The table holds calculated electron affinity and minimum direct gap. It covers 15 films with (10-11) faces. The calculations used PBE in GPAW 26.7.0.

| crystal | crystal structure | film | electron affinity (eV) | minimum direct gap (eV) |
|---|---|---|---|---|
| In2O3(10-11) | R-3c | 9.2 Å | 5.69 | 0.9 |
| ZnSnO3(10-11) | R-3 | 8.9 Å | 5.57 | 1.3 |
| B6P(10-11) | R-3m | 9.5 Å | 5.53 | 0.3 |
| TiO2(10-11) | P3_121 | 3.9 Å | 4.80 | 2.6 |
| NaSbO3(10-11) | R-3 | 18.0 Å | 4.51 | 1.8 |
| Si(10-11) | R-3 | 15.1 Å, H-capped | 3.99 | 0.6 |
| Ge(10-11) | P6_3/mmc | 17.1 Å, H-capped | 3.96 | 0.3 |
| BaAg2S2(10-11) | P-3m1 | 13.5 Å | 3.87 | 0.9 |
| CaZn2As2(10-11) | P-3m1 | 6.4 Å | 3.82 | 0.9 |
| BaMg2Sb2(10-11) | P-3m1 | 14.9 Å | 3.80 | 0.9 |
| Al2O3(10-11) | R-3c | 4.0 Å | 3.69 | 3.5 |
| CaZn2Sb2(10-11) | P-3m1 | 10.4 Å | 3.63 | 0.8 |
| BaCd2Sb2(10-11) | P-3m1 | 3.7 Å | 3.25 | 1.0 |
| BaCd2As2(10-11) | P-3m1 | 7.1 Å | 2.98 | 0.7 |
| C(10-11) | P6_3/mmc | 6.8 Å, H-capped | 0.85 | 2.7 |

No consistent relation between the electron affinity and the minimum direct gap appears in this set. The electron affinity ranges from 0.85 eV for C(10-11) to 5.69 eV for In2O3(10-11).